# Table of minimum direct gaps for crystals that contain oxygen

The table lists the minimum direct gaps of 10 crystals that contain oxygen, calculated with rev-vdW-DF2 in CP2K. The structures used here are those relaxed with PBEsol. The mean atomic mass comes from the formula alone, not from the calculations.

| crystal | mean atomic mass (u) | minimum direct gap (eV) |
|---|---|---|
| LiTaO3 (R3c) | 47.18 | 3.9 |
| AlGaO3 (Cm) | 28.94 | 3.3 |
| YPO4 (I4_1/amd) | 30.65 | 6.0 |
| LiTaO3 (P4/mbm) | 47.18 | 2.9 |
| Cu8SeSO2 (F-43m) | 54.28 | 1.2 |
| TiSi2O6 (C2) | 22.23 | 4.4 |
| Si2SnO6 (C2) | 30.10 | 3.7 |
| Ba2TiSnO6 (Amm2) | 53.72 | 2.6 |
| LaNbO4 (P-4m2) | 49.30 | 2.0 |
| Ba3In2O6 (I4/mmm) | 67.06 | 1.5 |

The mean atomic mass tends to fall as the minimum direct gap rises. An exception: LiTaO3 (R3c), with a larger minimum direct gap than AlGaO3 (3.9 eV against 3.3 eV), has a mean atomic mass of 47.18 u, which is higher than the 28.94 u of AlGaO3. Highest value of minimum direct gap: YPO4, 6.0 eV. Lowest value: Cu8SeSO2, 1.2 eV.